### Calculated formation energy and density of crystals of space group Cmcm

This table gives the formation energy and density of 8 crystals of space group Cmcm as calculated with PET-OMat-S in UPET.

| crystal | formation energy (eV/atom) | density (g/cm³) |
|---|---|---|
| Zr2HfAlN | -1.002 | 7.7 |
| ZrGe2 | -0.605 | 7.1 |
| YRe2SiC | -0.483 | 10.6 |
| ThGa4Co | -0.481 | 8.7 |
| HfGe2 | -0.480 | 9.9 |
| TiGe2 | -0.411 | 6.5 |
| WB | -0.349 | 15.4 |
| VGa | -0.119 | 7.0 |

For this set of crystals, knowing the density says little about the formation energy. With a density of 7.1 g/cm³ for ZrGe2 and 7.0 g/cm³ for VGa, the two crystals are almost alike in this respect, yet their formation energy differs markedly, -0.605 eV/atom compared with -0.119 eV/atom.